Calculated electronic permittivity, maximum zone-centre phonon frequency without LO shift, density and minimum optical phonon frequency of crystals of space group Pmm2

The calculations used PBE as implemented in VASP 6.6.1. They were carried out for 6 crystals of space group Pmm2. The table gives the resulting electronic permittivity, maximum zone-centre phonon frequency without LO shift, density and minimum optical phonon frequency.

<table>
<tr><th>crystal</th><th>electronic relative permittivity</th><th>max. phonon at Γ, no LO shift (cm⁻¹)</th><th>density (g/cm³)</th><th>min. optical phonon at Γ (cm⁻¹)</th></tr>
<tr><td>HfTiGe2O6</td><td>5.84</td><td>808</td><td>5.75</td><td>-166.37</td></tr>
<tr><td>Sr2ZrTiO6</td><td>4.94</td><td>736</td><td>5.08</td><td>-164.90</td></tr>
<tr><td>Al2InP3</td><td>8.98</td><td>433</td><td>3.21</td><td>58.50</td></tr>
<tr><td>BaSrHfTiO6</td><td>5.02</td><td>762</td><td>6.64</td><td>70.50</td></tr>
<tr><td>ZrSnPb2O6</td><td>5.89</td><td>721</td><td>8.18</td><td>-73.38</td></tr>
<tr><td>BaSrHfPbO6</td><td>5.14</td><td>731</td><td>7.72</td><td>-116.26</td></tr>
</table>

Sorted by density, the table starts with Al2InP3 at 3.21 g/cm³. It ends with ZrSnPb2O6 at 8.18 g/cm³. No clear tendency links the minimum optical phonon frequency to the density here.

The phonon table lists imaginary frequencies as negative numbers. Each such entry shows that the structure is not stable in this form. These calculations do not show whether every crystal here can be made. Some of them exist only on paper.